**Table of volume per atom and formation energy, crystals of space group C2**

Calculated values of volume per atom and formation energy for 11 crystals of space group C2 follow. Method: PET-MAD-S 1.6. Program: UPET 0.3.1. The column of mean atomic mass comes from the chemical formula alone.

| crystal | mean atomic mass (u) | volume per atom (Å³) | formation energy (eV/atom) |
|---|---|---|---|
| In2Cu2Te3S | 96.4 | 27.7 | −0.4246 |
| Cd4Ge3SnAs8 | 86.6 | 26.0 | −0.1532 |
| Si3Sn | 50.7 | 21.2 | 0.3006 |
| Ta3WSi2 | 130.5 | 15.5 | −0.4974 |
| TiNbSi3Ge | 49.6 | 14.6 | −0.4844 |
| Ti2WMoSi4Ge4 | 64.9 | 14.4 | −0.2833 |
| Si5Ge2C3 | 32.2 | 13.9 | 0.1440 |
| ScAlGa2In4N8 | 48.9 | 13.6 | −0.6189 |
| Sc3InB2N6 | 29.6 | 12.5 | −0.8992 |
| Hf3Ge3N8 | 61.8 | 12.4 | −0.9073 |
| ScGaN2 | 35.7 | 10.4 | −1.1772 |

The largest volume per atom belongs to In2Cu2Te3S, at 27.7 Å³. The smallest volume per atom belongs to ScGaN2, at 10.4 Å³. In most cases, the volume per atom is larger where the formation energy is higher. Si5Ge2C3 runs against this: its formation energy is higher than that of In2Cu2Te3S (0.1440 eV/atom against −0.4246 eV/atom), yet its volume per atom is smaller (13.9 Å³ against 27.7 Å³). The 4 crystals that contain nitrogen have a mean volume per atom of 12.2 Å³, the others one of 19.0 Å³.